Table of effective hole mass and volume per atom for crystals of space group P3m1

This table holds calculated values of the effective hole mass and volume per atom for 9 crystals of space group P3m1. All calculations used PBE+D3(BJ) and were run in Quantum ESPRESSO.

```
crystal     hole mass (mₑ)  volume per atom (Å³)
SnSeS                  0.7                24.028
Sn2SeS3                0.6                23.251
Al4Se3S                0.5                23.758
SiPbN2                 0.4                15.042
Ga3InS4                0.4                22.718
GaIn3Se2S2             0.3                26.324
In4SeS3                0.2                27.011
NaSbTe2                0.2                37.926
In4Se3S                0.1                28.398
```

In most cases, the crystal with the larger volume per atom has the smaller effective hole mass. An example that does not fit is SnSeS, whose volume per atom (24.028 Å³) is larger than that of SiPbN2 (15.042 Å³), although its effective hole mass (0.7 mₑ) is larger than that of SiPbN2 (0.4 mₑ). Of all entries, NaSbTe2 has the largest volume per atom (37.926 Å³), while SiPbN2 has the smallest (15.042 Å³).